VASP calculations with r2SCAN give the density of states near the Fermi level and net spin moment per atom of the 6 crystals that contain tin listed here. The mean atomic mass is not a calculated result but follows from the formula.

<table>
<tr><th>crystal</th><th>DOS within 0.2 eV of the Fermi level (states/eV per atom)</th><th>net moment per atom (μB)</th><th>mean atomic mass (u)</th></tr>
<tr><td>In2CuSnO6 (P-6m2)</td><td>0.09</td><td>0.12</td><td>50.8</td></tr>
<tr><td>InNi3Pd3Sn (Pmm2)</td><td>0.66</td><td>0.26</td><td>91.1</td></tr>
<tr><td>TiCo2Sn (Heusler)</td><td>0.21</td><td>0.50</td><td>71.1</td></tr>
<tr><td>MnCuAgSnSe4 (I-4)</td><td>0.04</td><td>0.62</td><td>82.6</td></tr>
<tr><td>Co2AgSn (Pmm2)</td><td>0.64</td><td>0.88</td><td>86.1</td></tr>
<tr><td>MnPtSn (P4_2/mmc)</td><td>0.35</td><td>1.48</td><td>122.9</td></tr>
</table>

InNi3Pd3Sn has the highest density of states near the Fermi level (0.66 states/eV per atom), MnCuAgSnSe4 the lowest (0.04 states/eV per atom). A higher mean atomic mass tends to go with a higher density of states near the Fermi level. MnCuAgSnSe4 and In2CuSnO6 run against this trend. The mean atomic mass of MnCuAgSnSe4 is higher (82.6 u against 50.8 u), but its density of states near the Fermi level is lower (0.04 states/eV per atom against 0.09 states/eV per atom).